Using SIESTA 5.4.2 and PW91, we obtained the density of states near the Fermi level and net spin moment per atom of 12 crystals that contain nickel, listed in the table that follows. All structures were taken from an earlier relaxation with PBEsol.

<table>
<tr><th>crystal</th><th>DOS within 0.2 eV of the Fermi level (states/eV per atom)</th><th>net moment per atom (μB)</th></tr>
<tr><td>Ni2Cu3 (C2/m)</td><td>0.784</td><td>0.000</td></tr>
<tr><td>Al3Co2Ni2 (R-3m)</td><td>1.068</td><td>0.416</td></tr>
<tr><td>MnCoNi2B2 (Fmm2)</td><td>0.825</td><td>0.468</td></tr>
<tr><td>NiPd (R-3m)</td><td>1.537</td><td>0.535</td></tr>
<tr><td>Ni3Pt (Cmmm)</td><td>1.559</td><td>0.546</td></tr>
<tr><td>Co3NiCu4 (C2)</td><td>1.015</td><td>0.654</td></tr>
<tr><td>CoNi6Pd (P4/mmm)</td><td>1.312</td><td>0.744</td></tr>
<tr><td>FeCoNi6 (P4/mmm)</td><td>1.244</td><td>1.068</td></tr>
<tr><td>FeNi3 (R-3m)</td><td>1.134</td><td>1.118</td></tr>
<tr><td>Fe2Co3Ni3 (R-3m)</td><td>1.385</td><td>1.546</td></tr>
<tr><td>FeNi (R-3m)</td><td>0.819</td><td>1.599</td></tr>
<tr><td>MnFe2CoNi4 (Pmmm)</td><td>0.694</td><td>1.649</td></tr>
</table>

The net spin moment per atom ranges from 0.000 μB for Ni2Cu3 to 1.649 μB for MnFe2CoNi4. Knowing the density of states near the Fermi level of a crystal in this set says little about its net spin moment per atom. Although their density of states near the Fermi level is nearly identical, 0.825 states/eV per atom for MnCoNi2B2 and 0.819 states/eV per atom for FeNi, the two differ clearly in net spin moment per atom, with 0.468 μB and 1.599 μB. Averaged over the 5 crystals that contain iron, the net spin moment per atom is 1.396 μB. For the remaining crystals it is 0.480 μB.